Crystals of two elements: Fermi velocities

For 13 crystals of two elements, GPAW 26.7.0 calculations at the RPBE level give the Fermi velocities shown below. The geometries come from an earlier relaxation with PBE. The mean atomic mass is not a calculated result. It follows from the formula.

```
crystal            mean atomic mass (u)  mean Fermi velocity (×10⁵ m/s)
VN (WC type)                       32.5                            2.42
CuO (P4_2/mmc)                     39.8                            3.04
Co3Cu (P-6m2)                      60.1                            2.73
FeGe (NiAs type)                   64.2                            3.52
BeTe (NiAs type)                   68.3                            5.90
SiSn (CsCl type)                   73.4                           13.19
CoRh (WC type)                     80.9                            3.63
CuRh (CsCl type)                   83.2                            3.23
MnSb (NiAs type)                   88.3                            4.38
GeSn (Fmmm)                        95.7                            8.86
IrRu2 (CdI2 type)                 131.5                            5.81
W3Mo (P2/m)                       161.9                            7.20
TaW3 (P2/m)                       183.1                            7.44
```

Of all entries, SiSn has the highest Fermi velocity (13.19 ×10⁵ m/s) and VN the lowest (2.42 ×10⁵ m/s). A higher Fermi velocity tends to go with a higher mean atomic mass. Against this tendency, the Fermi velocity of SiSn exceeds that of IrRu2 (13.19 ×10⁵ m/s against 5.81 ×10⁵ m/s), while its mean atomic mass is lower: 73.4 u against 131.5 u.